# Crystals of space group P-31m that contain oxygen and their band gaps

For this table we took 6 crystals of space group P-31m that contain oxygen and ran r2SCAN calculations in VASP 6.6.1 to get their band gaps. Before any of this, the crystal structures had been relaxed with PBE. Mean atomic mass was taken straight from the formula rather than from the calculations.

| crystal | mean atomic mass (u) | band gap (eV) |
|---|---|---|
| PbSb2O6 | 60.7 | 2.373 |
| Zr10Al6O | 64.1 | 0.000 |
| SrSb2O6 | 47.5 | 3.247 |
| AlInCu2O4 | 41.6 | 1.224 |
| Ag5Pb2O6 | 80.7 | 0.000 |
| Au5Pb2O6 | 115.0 | 0.000 |

On the whole, band gap and mean atomic mass pulled in opposite directions here. Where the band gap was larger, the mean atomic mass was mostly lower. One exception was PbSb2O6 against AlInCu2O4. PbSb2O6 had the larger band gap (2.373 eV against 1.224 eV), yet its mean atomic mass was higher, 60.7 u against 41.6 u.